Calculated volume per atom and density of 14 crystals that contain arsenic (PBEsol, VASP 6.6.1). The mean atomic mass column comes from the formula alone.

| crystal | structure | mean atomic mass (u) | volume per atom (Å³) | density (g/cm³) |
|---|---|---|---|---|
| Co8AsP3 | Pm | 53.28 | 10.53 | 8.40 |
| CuAsN2 | P1 | 41.62 | 11.60 | 5.96 |
| Mn2AsP | Pmc2_1 | 53.94 | 12.57 | 7.12 |
| CoAs2 | Pnnm | 69.59 | 15.03 | 7.69 |
| Hf3Ru3BiAsP | P-6 | 128.17 | 16.66 | 12.78 |
| SrNi2As2 | P4/nmm | 70.97 | 16.80 | 7.02 |
| Al3AsPN | Cm | 33.47 | 17.29 | 3.22 |
| Sc5GaAs6 | P4/mmm | 62.00 | 19.91 | 5.17 |
| Mg2CdAsP | Pmm2 | 53.38 | 20.33 | 4.36 |
| SrZrPd2As2 | R3m | 90.25 | 21.43 | 6.99 |
| Al6InAs2P5 | Imm2 | 41.53 | 21.79 | 3.17 |
| ZnGeAs2 | R3m | 71.96 | 22.61 | 5.28 |
| Al2Ga5SbAs6 | R3m | 69.56 | 23.67 | 4.88 |
| Al3InAs4 | Cc | 61.93 | 24.12 | 4.26 |

In most cases a crystal with a larger volume per atom has a lower density. ZnGeAs2 is an exception: its volume per atom is larger than that of Al3AsPN (22.61 Å³ against 17.29 Å³), yet its density is higher (5.28 g/cm³ against 3.22 g/cm³). Although its volume per atom is larger, ZnGeAs2 is the denser of the two. Its mean atomic mass, 71.96 u against 33.47 u for Al3AsPN, accounts for this. Whether all of these crystals can be made does not follow from the calculations. Some are known only on paper.